Data set: formation energy, volume per atom and density of crystals that contain tin

What follows is a table of formation energy, volume per atom and density for 12 crystals that contain tin, computed with CP2K at the LDA level. The column with the mean atomic mass is taken from the formula of each crystal rather than from the calculations.

```
crystal	formation energy (eV/atom)	volume per atom (Å³)	density (g/cm³)	mean atomic mass (u)
Si3SnC2 (Cmc2_1)	0.34	13.619	4.6	38
SiGeSn2O8 (Imm2)	-2.11	10.036	6.4	39
Ge5SnN8 (Pm)	-0.36	12.526	5.6	42
Si5Sn (Cmc2_1)	0.19	22.920	3.1	43
Si7Ge3Sn2 (Cm)	0.10	21.930	4.1	54
ZnCuAgSnS4 (I-4)	-0.52	20.219	5.0	60
GeSnS2 (Pm)	-0.43	20.834	5.1	64
TiSn3TeSe3S4 (R3m)	-0.55	23.954	5.2	75
Sn2Se3S (P-3m1)	-0.35	23.837	5.9	84
Cd4SnTe2S3 (I4mm)	-0.40	23.283	6.6	92
Hg4SnTe4Se (R3m)	-0.14	26.395	9.5	151
SnPb3Te4 (Pm-3m)	-0.33	31.647	8.2	156
```

- Of all entries, SnPb3Te4 has the largest volume per atom, at 31.647 Å³, while SiGeSn2O8 has the smallest volume per atom, at 10.036 Å³.
- Looking at the mean atomic mass and the volume per atom side by side, the two tend to increase together: a higher mean atomic mass mostly comes with a larger volume per atom.
- Set against Si5Sn, ZnCuAgSnS4 breaks the pattern: with 60 u its mean atomic mass is higher than the 43 u of Si5Sn, but with 20.219 Å³ its volume per atom is smaller than the 22.920 Å³ of Si5Sn.
- In addition, the data set shows Cd4SnTe2S3 with a higher mean atomic mass than TiSn3TeSe3S4 (92 u and 75 u, respectively), and Cd4SnTe2S3 still ends up with a smaller volume per atom, 23.283 Å³ as opposed to 23.954 Å³.
- Averaged over the 4 crystals that contain tellurium, the volume per atom is 26.320 Å³. For the remaining crystals the mean is 18.240 Å³.